# Work function and energy above the bulk of sheets that contain tantalum

The table below gives the work function and energy above the bulk of 7 sheets that contain tantalum, calculated with rev-vdW-DF2 in Quantum ESPRESSO 7.5.

| crystal | form | work function (eV) | energy above the bulk (J/m²) |
|---|---|---|---|
| TaMoO4 | 2 layers | 7.5 | 0.3 |
| TaSnS4 | 2 layers | 5.8 | 0.3 |
| Ta2PdS6 | 2 layers | 5.7 | 0.4 |
| TaS2 | 4 layers | 5.3 | 0.4 |
| Ta2PdSe6 | single layer | 5.3 | 0.3 |
| HfTaTe4 | 3 layers | 4.7 | 0.4 |
| Ta2Te | 2 layers | 4.0 | 0.5 |

As a rule, the work function is smaller where the energy above the bulk is higher, though the trend is not strict. One exception is Ta2PdS6. Its energy above the bulk of 0.4 J/m² is higher than the 0.3 J/m² of Ta2PdSe6, but its work function, 5.7 eV, is larger than that of Ta2PdSe6, 5.3 eV.